### Crystals that contain silver: band gaps

Given: the band gaps of 9 crystals that contain silver, as calculated with mBJ in VASP. A separate method, r2SCAN, was used to relax the structures first. The formula alone fixes the mean atomic mass, so it is not a result of the calculations.

| crystal | mean atomic mass (u) | band gap (eV) |
|---|---|---|
| Al4AgAu3O8 (Imm2) | 58 | 1.2 |
| Mg2AgSb (Heusler) | 70 | 0.0 |
| CuAg7O4 (R-3m) | 74 | 0.6 |
| AgHgAsS3 (Cc) | 80 | 1.8 |
| Cu2Ag4AsPSe8 (C2) | 81 | 0.5 |
| In2AgAsTe2 (I-4m2) | 111 | 0.5 |
| TlAgS (Pnma) | 115 | 1.0 |
| AgAuTe4 (P2/c) | 136 | 0.0 |
| TlAgTe (Pnma) | 147 | 1.1 |

Across this table, band gap and mean atomic mass vary without a clear connection.